Films with (11-20) faces: surface energy and density of states near the Fermi level

Calculations with PBEsol in VASP give the surface energy and density of states near the Fermi level of the 13 films with (11-20) faces listed here.

| crystal | crystal structure | film | surface energy (J/m²) | DOS within 0.2 eV of the Fermi level (states/eV per atom) |
|---|---|---|---|---|
| Al2GaCo2(11-20) | P3m1 | 8.0 Å | 1.9 | 0.87 |
| CoNiPt2Si2(11-20) | R3m | 3.8 Å | 2.1 | 0.78 |
| WMoN2(11-20) | P-6m2 | 7.1 Å | 2.2 | 0.63 |
| VMoN2(11-20) | P-6m2 | 5.7 Å | 2.4 | 0.60 |
| Nb2CN(11-20) | R-3m | 4.7 Å | 3.0 | 0.57 |
| PdRuSi4(11-20) | R-3m | 8.0 Å | 1.4 | 0.56 |
| CdSnSb2(11-20) | R3m | 6.9 Å | 0.4 | 0.55 |
| PdTeSe(11-20) | P3m1 | 7.8 Å | 0.8 | 0.55 |
| NbSi2B(11-20) | R3m | 7.8 Å | 1.8 | 0.53 |
| InAuPdSn(11-20) | P3m1 | 6.3 Å | 0.9 | 0.51 |
| YSi2(11-20) | P6/mmm | 10.2 Å | 0.8 | 0.38 |
| Al3CuAg(11-20) | P3m1 | 6.3 Å | 1.0 | 0.28 |
| RbCd4As3(11-20) | R-3m | 11.2 Å | 0.4 | 0.07 |

There is a tendency for a higher density of states near the Fermi level to go with a higher surface energy. The trend does not hold everywhere. Compared with Al3CuAg(11-20), CdSnSb2(11-20) has a higher density of states near the Fermi level (0.55 states/eV per atom against 0.28 states/eV per atom), but its surface energy is lower (0.4 J/m² against 1.0 J/m²).

Likewise, the surface energy of Al2GaCo2(11-20) is lower than that of Nb2CN(11-20) (1.9 J/m² and 3.0 J/m²), even though Al2GaCo2(11-20) has a higher density of states near the Fermi level (0.87 states/eV per atom and 0.57 states/eV per atom). Although their density of states near the Fermi level is almost identical, at 0.57 states/eV per atom for Nb2CN(11-20) and 0.56 states/eV per atom for PdRuSi4(11-20), the two differ clearly in surface energy, with 3.0 J/m² and 1.4 J/m².